# Computed values for films with (110) faces: ionisation energy, minimum direct gap and electron affinity

The table below lists the calculated ionisation energy, minimum direct gap and electron affinity of 9 films with (110) faces, obtained with PBEsol in GPAW with local orbitals.

| crystal | crystal structure | film | ionisation energy (eV) | minimum direct gap (eV) | electron affinity (eV) |
|---|---|---|---|---|---|
| SiS2(110) | I-42d | 13.3 Å | 6.42 | 2.454 | 3.998 |
| MgSe(110) | zinc blende | 6.3 Å | 6.04 | 2.733 | 3.421 |
| AgCl(110) | rock salt | 21.2 Å | 5.43 | 0.843 | 4.671 |
| GeSe2(110) | Pa-3 | 4.8 Å | 4.83 | 0.841 | 3.985 |
| InAs(110) | zinc blende | 12.9 Å | 4.79 | 0.625 | 4.168 |
| Zn5Te2S3(110) | – | 10 Å, Te at the surface | 4.62 | 1.382 | 3.263 |
| Si(110) | diamond | 9.6 Å, H-capped | 4.59 | 1.017 | 3.568 |
| GeSn(110) | zinc blende | 8.6 Å, H-capped | 4.34 | 0.834 | 3.573 |
| KHS(110) | Pmc2_1 | 4.1 Å | 4.15 | 3.132 | 1.016 |

- Of all entries, KHS(110) shows the largest minimum direct gap, 3.132 eV, and InAs(110) the smallest, 0.625 eV.
- In this set the electron affinity and the minimum direct gap pull in opposite directions: where the electron affinity is larger, the minimum direct gap is mostly smaller.
- Still, there are departures from the trend, such as SiS2(110) and Si(110). Here SiS2(110) has the larger electron affinity, at 3.998 eV against 3.568 eV, while its minimum direct gap is larger, at 2.454 eV against 1.017 eV.
- Taken as a group, the 3 crystals that contain sulfur show a mean minimum direct gap of 2.323 eV. For the remaining crystals the mean is 1.149 eV.
- Compare SiS2(110) (electron affinity 3.998 eV, minimum direct gap 2.454 eV) with GeSe2(110) (electron affinity 3.985 eV, minimum direct gap 0.841 eV): nearly equal in electron affinity, yet clearly apart in minimum direct gap.